Density of states near the Fermi level and net spin moment per atom computed for crystals of four elements

The table lists the density of states near the Fermi level and net spin moment per atom of 21 crystals of four elements, calculated with PBE+U in GPAW. These calculations start from structures relaxed with PBEsol.

| crystal | structure | DOS within 0.2 eV of the Fermi level (states/eV per atom) | net moment per atom (μB) |
|---|---|---|---|
| SrFeTeO | Cmcm | 0.06 | 0.995 |
| GaCuSn2O6 | Pmm2 | 0.11 | 0.017 |
| VCuTeSe | Pmm2 | 0.13 | 0.501 |
| CaVPbO4 | I4mm | 0.17 | 0.145 |
| Li2FeCuO4 | I-4m2 | 0.18 | 0.667 |
| NiAg2GeO4 | Pmm2 | 0.24 | 0.165 |
| SrMnCO2 | P4/mmm | 0.30 | 0.281 |
| Sr2CuSbO6 | Fm-3m | 0.35 | 0.000 |
| La2VCoSe6 | P4/mmm | 0.35 | 0.235 |
| SrFeNO2 | P4/mmm | 0.38 | 0.600 |
| CaFeSO | P6_3mc | 0.39 | 1.000 |
| K2LiMnF6 | Fm-3m | 0.41 | 0.400 |
| SrCoCO2 | P4/mmm | 0.42 | 0.263 |
| Cs2LiMnF6 | Fm-3m | 0.45 | 0.400 |
| AlRuBi2O6 | R-3 | 0.45 | 0.088 |
| MnCoAg2O4 | I-4m2 | 0.47 | 0.960 |
| ZnCoTeO | P3m1 | 0.49 | 0.662 |
| Sr2FeCoO6 | Fm-3m | 0.50 | 0.633 |
| Rb2KVF6 | Fm-3m | 0.75 | 0.200 |
| CaLaCo2O6 | Fm-3m | 0.82 | 0.398 |
| ZnCu2PbO4 | P-3m1 | 0.86 | 0.000 |

With a net spin moment per atom of 0.400 μB for K2LiMnF6 and 0.398 μB for CaLaCo2O6, the two are close, yet their densities of states near the Fermi level differ: 0.41 states/eV per atom against 0.82 states/eV per atom. In this table the net spin moment per atom and the density of states near the Fermi level show no clear relation. Averaged over the 5 crystals that contain iron, the net spin moment per atom is 0.779 μB. For the rest it is 0.295 μB.